Crystals of space group Fm-3m that contain bromine: density, formation energy, lattice parameter a and band gap

Each row gives one of 7 crystals of space group Fm-3m that contain bromine. The columns hold the density, formation energy, lattice parameter a and band gap, as calculated with r2SCAN in the unnamed plane-wave code.

| crystal | density (g/cm³) | formation energy (eV/atom) | a (Å) | band gap (eV) |
|---|---|---|---|---|
| Cs2WBr6 | 4.9 | -1.35 | 10.77 | 0.0 |
| Cs2InAgBr6 | 4.7 | -1.49 | 11.07 | 0.8 |
| Cs2AlCuBr6 | 4.7 | -1.48 | 10.55 | 0.5 |
| Cs2GePbBr6 | 4.5 | -1.46 | 11.47 | 1.4 |
| Cs2ZrBr6 | 4.2 | -2.05 | 10.99 | 3.2 |
| Cs2LiLaBr6 | 4.1 | -2.23 | 11.32 | 4.4 |
| K3MoBr6 | 3.2 | -1.56 | 11.29 | 2.4 |

In this table, the band gap tends to be smaller where the formation energy is higher. Compare Cs2GePbBr6 with Cs2InAgBr6. The formation energy of Cs2GePbBr6 is higher, at -1.46 eV/atom versus -1.49 eV/atom. Its band gap, at 1.4 eV versus 0.8 eV, is larger all the same.